Calculated values of electronic permittivity, static permittivity and mean nearest-neighbour distance are given for 7 crystals that contain iodine. All calculations were carried out in the unnamed code at the PBEsol level.

| crystal | structure | electronic relative permittivity | static relative permittivity | mean nearest-neighbour distance (Å) |
|---|---|---|---|---|
| TlI | rock salt | 6.575 | 18 | 3.44 |
| LiCuIBr | P3m1 | 4.468 | 6 | 2.50 |
| LiI | rock salt | 4.343 | 14 | 2.95 |
| InI3O9 | P6_3 | 4.238 | 9 | 1.85 |
| CsAg2ICl2 | P2_1/m | 3.690 | 7 | 2.77 |
| Ba2IBrF2 | P4mm | 3.594 | 10 | 2.91 |
| Cs2PtI2Cl2 | Cmmm | 3.429 | 6 | 2.73 |

- At the upper end of the range of mean nearest-neighbour distance lies TlI with 3.44 Å. At the lower end lies InI3O9 with 1.85 Å.
- The mean nearest-neighbour distance and the static permittivity largely increase together: the higher the static permittivity, the larger the mean nearest-neighbour distance in most cases.
- Against this tendency, the mean nearest-neighbour distance of InI3O9 (1.85 Å) is smaller than that of Cs2PtI2Cl2 (2.73 Å), even though the static permittivity of InI3O9 (9) is higher than that of Cs2PtI2Cl2 (6).

It is not shown by calculations of this type that all of these crystals can be made. Some have so far only been described on paper.